**Poisson's ratio and band gap of crystals that contain sodium, a worked exercise**

For this exercise we take 9 crystals that contain sodium and tabulate their Poisson's ratio and band gap. Every value was calculated with PBEsol, using the unnamed code.

| crystal | Poisson's ratio | band gap (eV) |
|---|---|---|
| K2Na3I5 (I4/mmm) | 0.2801 | 3.5 |
| KNaSb2O6 (R3) | 0.2605 | 2.8 |
| NaNbO3 (R3c) | 0.3033 | 2.7 |
| Na2SnO2 (P2_12_12_1) | 0.2145 | 2.3 |
| NaInS2 (R-3m) | 0.2483 | 1.8 |
| Na3CrI6 (P-31c) | 0.3472 | 1.5 |
| Cs2NaCuO2 (C2/m) | 0.3119 | 1.0 |
| Na3P (ReO3 type) | 0.2971 | 0.3 |
| NaMnP (P4/nmm) | 0.2174 | 0.0 |

The highest Poisson's ratio in the table belongs to Na3CrI6, at 0.3472, and the lowest to Na2SnO2, at 0.2145. Knowing the Poisson's ratio of a crystal in this table tells us little about its band gap. The Poisson's ratio hardly distinguishes Na2SnO2 (0.2145) from NaMnP (0.2174), yet their band gaps differ markedly, at 2.3 eV and 0.0 eV.